Here we look at 12 point defects in crystals that contain selenium. Their distance to the site's neighbours and change in volume per atom were calculated with r2SCAN+D3(BJ), using the unnamed plane-wave code, and are collected in the table.

| crystal | crystal structure | defect | mean distance to neighbours (Å) | change in volume (%) |
|---|---|---|---|---|
| ZrHfTe2Se2 | P3m1 | I-doped, cell of 24 atoms | 2.973 | 1.354 |
| Zr2Hf3Se10 | P-3m1 | Sb-doped, cell of 45 atoms | 2.875 | -0.261 |
| Mg2Cd3Te3Se2 | Cm | Br-doped, cell of 30 atoms | 2.874 | 0.431 |
| Sb8Se3 | R-3m | S-doped, cell of 33 atoms | 2.710 | -0.564 |
| Bi3Sb3Te5Se4 | P1 | P-doped, cell of 30 atoms | 2.707 | -1.741 |
| TeSe | P2 | 16.7% Sb | 2.685 | -3.064 |
| GeSeS | P-3m1 | 12.5% In | 2.648 | 1.822 |
| Al3Ga5Se4S4 | P3m1 | Sb-doped, cell of 48 atoms | 2.573 | 1.451 |
| WSe2 | P6_3/mmc | 12.5% Rh | 2.558 | 0.505 |
| MoSe2 | P6_3/mmc | V-doped, cell of 24 atoms | 2.478 | -0.675 |
| Cu2ZnSnSe4 | I-4 | Li-doped, cell of 32 atoms | 2.464 | 0.566 |
| Cu3PSe4 | I-42m | Mo-doped, cell of 40 atoms | 2.388 | 0.822 |

Of the crystals in the table, I-doped ZrHfTe2Se2 has the largest distance to the site's neighbours, 2.973 Å, and Mo-doped Cu3PSe4 the smallest, 2.388 Å. Comparing the distance to the site's neighbours and the change in volume per atom column, we find no clear trend between them. A mean distance to the site's neighbours of 2.810 Å is found for the 4 crystals that contain tellurium, and one of 2.587 Å for the rest.